Calculations with PBEsol in VASP 6.6.1 provided the elastic constant C13 and minimum direct gap of the 12 crystals of three elements in the table.

```json
[
  {"crystal": "YGaO3 (P3m1)", "C13 (GPa)": 66, "minimum direct gap (eV)": 1.39},
  {"crystal": "Cd2SeS (P-4m2)", "C13 (GPa)": 51, "minimum direct gap (eV)": 0.68},
  {"crystal": "Ga2SiS (I-42d)", "C13 (GPa)": 48, "minimum direct gap (eV)": 1.37},
  {"crystal": "BaSrF4 (P4/mmm)", "C13 (GPa)": 47, "minimum direct gap (eV)": 6.62},
  {"crystal": "SrCa2P2 (P-3m1)", "C13 (GPa)": 31, "minimum direct gap (eV)": 1.84},
  {"crystal": "BaMg2P2 (P-3m1)", "C13 (GPa)": 30, "minimum direct gap (eV)": 1.70},
  {"crystal": "Ca2AsI (R-3m)", "C13 (GPa)": 19, "minimum direct gap (eV)": 1.68},
  {"crystal": "ZnSO4 (I-4)", "C13 (GPa)": 19, "minimum direct gap (eV)": 5.18},
  {"crystal": "LiGaS2 (P-3m1)", "C13 (GPa)": 19, "minimum direct gap (eV)": 2.02},
  {"crystal": "KLiO (I4/mmm)", "C13 (GPa)": 18, "minimum direct gap (eV)": 1.58},
  {"crystal": "KLiTe (P4/nmm)", "C13 (GPa)": 14, "minimum direct gap (eV)": 2.47},
  {"crystal": "K5Sr2As3 (I4/mmm)", "C13 (GPa)": 11, "minimum direct gap (eV)": 0.27}
]
```

Sorting the crystals by elastic constant C13 does not produce any clear ordering in minimum direct gap. BaSrF4 has the largest minimum direct gap of all entries, 6.62 eV, while K5Sr2As3 has the smallest minimum direct gap, 0.27 eV.